Substitution energy and change in volume per atom for a set of point defects in crystals that contain magnesium

Here we compare 9 point defects in crystals that contain magnesium. For each one the table gives the substitution energy and change in volume per atom. The values come from PET-MAD-S 1.6 calculations in UPET.

<table>
<tr><th>crystal</th><th>crystal structure</th><th>defect</th><th>substitution energy (eV)</th><th>change in volume (%)</th></tr>
<tr><td>MgZnO2</td><td>Cm</td><td>La-doped, cell of 24 atoms</td><td>0.644</td><td>5.91</td></tr>
<tr><td>MgAl3B8</td><td>P6/mmm</td><td>In-doped, cell of 48 atoms</td><td>2.875</td><td>1.70</td></tr>
<tr><td>Mg4Ag3Au</td><td>Im-3m</td><td>Sn-doped, cell of 32 atoms</td><td>0.658</td><td>1.04</td></tr>
<tr><td>Mg2BeCd2Te5</td><td>R3m</td><td>Sb-doped, cell of 30 atoms</td><td>1.916</td><td>0.07</td></tr>
<tr><td>MgCdHgS3</td><td>P3m1</td><td>In-doped, cell of 24 atoms</td><td>-0.927</td><td>-0.20</td></tr>
<tr><td>Ca2Mg3In</td><td>R-3m</td><td>Cd-doped, cell of 24 atoms</td><td>-0.386</td><td>-1.09</td></tr>
<tr><td>MgZn2CdO4</td><td>Pmm2</td><td>Ga-doped, −3% biaxial strain in the (100) plane, cell of 32 atoms</td><td>-2.079</td><td>-1.41</td></tr>
<tr><td>Mg2ZnCdO4</td><td>Cm</td><td>Ga-doped, cell of 32 atoms</td><td>-0.915</td><td>-1.88</td></tr>
<tr><td>Mg2SnPCl3</td><td>P4/mmm</td><td>Al-doped, cell of 28 atoms</td><td>-1.225</td><td>-3.27</td></tr>
</table>

The change in volume per atom ranges from -3.27 % for Al-doped Mg2SnPCl3 to 5.91 % for La-doped MgZnO2. As a rule, a higher substitution energy comes with a larger change in volume per atom. The rule is a tendency, not a law. An exception is Sb-doped Mg2BeCd2Te5 against La-doped MgZnO2: Sb-doped Mg2BeCd2Te5 has the higher substitution energy of the two (1.916 eV against 0.644 eV), yet its change in volume per atom of 0.07 % is smaller than that of La-doped MgZnO2 (5.91 %). All defects here are neutral, and we take their energies for atoms exchanged with the pure elements.